### Crystals that contain tungsten and their calculated volume per atom, formation energy and density of states near the Fermi level

Let's start with the table. It holds the volume per atom, formation energy and density of states near the Fermi level of 13 crystals that contain tungsten, all computed with LDA in VASP 6.6.1.

| crystal | structure | volume per atom (Å³) | formation energy (eV/atom) | DOS within 0.2 eV of the Fermi level (states/eV per atom) |
|---|---|---|---|---|
| NbWCN | Pmn2_1 | 10.4 | -0.820 | 0.13 |
| W2N | I4_1/amd | 11.8 | -0.378 | 0.59 |
| VWO4 | Cmmm | 10.1 | -2.561 | 0.56 |
| TaNbWC3 | P3m1 | 10.6 | -0.378 | 0.39 |
| WSiGe | Cm | 14.0 | -0.217 | 0.15 |
| VWN2 | Pmm2 | 9.1 | -1.129 | 0.45 |
| V4WCN4 | P3m1 | 8.7 | -1.175 | 0.30 |
| WMoSi4 | Cmmm | 13.2 | -0.509 | 0.08 |
| ZrTiW2Si4 | Pmm2 | 15.2 | -0.317 | 0.42 |
| PtIrWMo | Pmmm | 14.6 | -0.306 | 0.61 |
| CoCuW | P3_112 | 12.1 | 0.173 | 0.93 |
| TaWMo4 | Cmmm | 15.5 | -0.095 | 0.48 |
| Ru2WMo | P4/mmm | 14.2 | 0.066 | 0.99 |

If you sort by volume per atom, the formation energy tends to climb along with it. It is a tendency, not a strict rule. ZrTiW2Si4 and CoCuW go against the trend. ZrTiW2Si4 has the larger volume per atom of the two (15.2 Å³ versus 12.1 Å³), but its formation energy of -0.317 eV/atom is lower than the 0.173 eV/atom we get for CoCuW. The volume per atom spans from 8.7 Å³ for V4WCN4 up to 15.5 Å³ for TaWMo4.